Volume per atom and density of crystals that contain potassium

The following table gives volume per atom and density for 10 crystals that contain potassium, as calculated by VASP at the PBE level. The mean atomic mass is not a calculated result. It follows from the chemical formula.

| crystal | volume per atom (Å³) | mean atomic mass (u) | density (g/cm³) |
|---|---|---|---|
| KHf2O2 (P6/mmm) | 29.4 | 85.6 | 4.832 |
| K2PtO2 (P-3m1) | 21.4 | 61.1 | 4.740 |
| KSb2O5 (P6/mmm) | 20.3 | 45.3 | 3.706 |
| KNbAl4 (F-43m) | 19.1 | 40.0 | 3.478 |
| KMgF3 (cubic perovskite) | 13.2 | 24.1 | 3.027 |
| KNaBr2 (R-3m) | 32.4 | 55.5 | 2.845 |
| KBr (Pmmn) | 38.0 | 59.5 | 2.602 |
| KV (Fd-3m) | 32.2 | 45.0 | 2.318 |
| KNa3Ge (Pm-3m) | 38.9 | 36.1 | 1.545 |
| K3H (I4/mmm) | 50.2 | 29.6 | 0.979 |

A larger volume per atom mostly goes with a lower density. KHf2O2 departs from the tendency relative to KMgF3: volume per atom 29.4 Å³ against 13.2 Å³, density 4.832 g/cm³ against 3.027 g/cm³. Its density is thus higher although its volume per atom is larger. The higher density of KHf2O2 relative to KMgF3, despite a larger volume per atom, follows from its heavier atoms (85.6 u against 24.1 u on average). Among the crystals listed, density is highest for KHf2O2 and lowest for K3H, with 4.832 g/cm³ and 0.979 g/cm³ respectively.